**Calculated minimum direct gap, minimum optical phonon frequency and effective hole mass of crystals of space group P4/mmm**

What follows is a table of minimum direct gap, minimum optical phonon frequency and effective hole mass for 8 crystals of space group P4/mmm, computed with SIESTA at the LDA level. No calculation is needed for the mean atomic mass, which is obtained from the composition given by the formula.

\begin{tabular}{lrrrr}
\hline
crystal & minimum direct gap (eV) & mean atomic mass (u) & min. optical phonon at Γ (cm⁻¹) & hole mass (mₑ) \\
\hline
TaAlPb2O6 & 1.267 & 71.83 & 60.39 & 0.4 \\
LiTlI2 & 1.731 & 116.28 & -83.75 & 0.5 \\
NaTlI2 & 2.164 & 120.29 & 30.02 & 0.5 \\
InSb2BrO4 & 1.500 & 62.78 & 63.66 & 0.7 \\
NaLiBr2 & 4.540 & 47.43 & 60.01 & 0.8 \\
Na2CaH2Cl2 & 2.234 & 22.71 & -399.54 & 1.0 \\
NaLiCl2 & 5.650 & 25.21 & 91.97 & 1.1 \\
Ba2ZrSnO6 & 2.451 & 58.06 & 94.40 & 1.3 \\
\hline
\end{tabular}

In general, the minimum direct gap follows the effective hole mass: where the effective hole mass is larger, the minimum direct gap is usually larger too. Set against NaTlI2, InSb2BrO4 breaks the pattern: with 0.7 mₑ its effective hole mass is larger than the 0.5 mₑ of NaTlI2, but with 1.500 eV its minimum direct gap is smaller than the 2.164 eV of NaTlI2. Splitting the table into the 3 crystals that contain lithium and all others gives mean minimum direct gaps of 3.974 eV and 1.923 eV, respectively. The phonon frequencies are tabulated with imaginary values written as negative numbers, and a structure with such a value is not stable in this form.